Mean nearest-neighbour distance and formation energy of crystals that contain germanium

This entry lists 8 crystals that contain germanium together with their mean nearest-neighbour distance and formation energy, which I obtained from AM05 calculations in SIESTA. The mean atomic mass is determined by the formula and is not a computed result.

| crystal | mean nearest-neighbour distance (Å) | formation energy (eV/atom) | mean atomic mass (u) |
|---|---|---|---|
| CoPt3SiGe3 (Pm) | 2.412 | -0.47 | 111 |
| Ni3PtSi2Ge2 (Pm) | 2.328 | -0.47 | 72 |
| Si8GeSn6C (Cm) | 2.357 | 0.30 | 64 |
| ZrGe2SnO6 (P4/mmm) | 2.195 | -1.55 | 45 |
| Si12GeSn (R3m) | 2.379 | 0.05 | 38 |
| GeNi2O4 (I-42m) | 1.833 | -0.83 | 36 |
| Mg2SiGeO6 (R3) | 1.863 | -2.35 | 25 |
| Na4SiGeO6 (Cm) | 1.897 | -2.05 | 24 |

Si8GeSn6C has the highest formation energy in the table, 0.30 eV/atom, and Mg2SiGeO6 the lowest, -2.35 eV/atom. There is a tendency for the formation energy to be higher in crystals whose mean nearest-neighbour distance is larger, but it does not hold for every pair. CoPt3SiGe3 does not fit this: its mean nearest-neighbour distance is larger than that of Si8GeSn6C (2.412 Å against 2.357 Å), yet its formation energy is lower (-0.47 eV/atom against 0.30 eV/atom). A further exception appears when I compare Na4SiGeO6 with GeNi2O4. Na4SiGeO6 has the larger mean nearest-neighbour distance of the two, 1.897 Å against 1.833 Å, yet the formation energy of Na4SiGeO6 is lower, with -2.05 eV/atom against -0.83 eV/atom for GeNi2O4. I get a mean formation energy of -1.70 eV/atom for the 4 crystals that contain oxygen and -0.15 eV/atom for the remaining ones.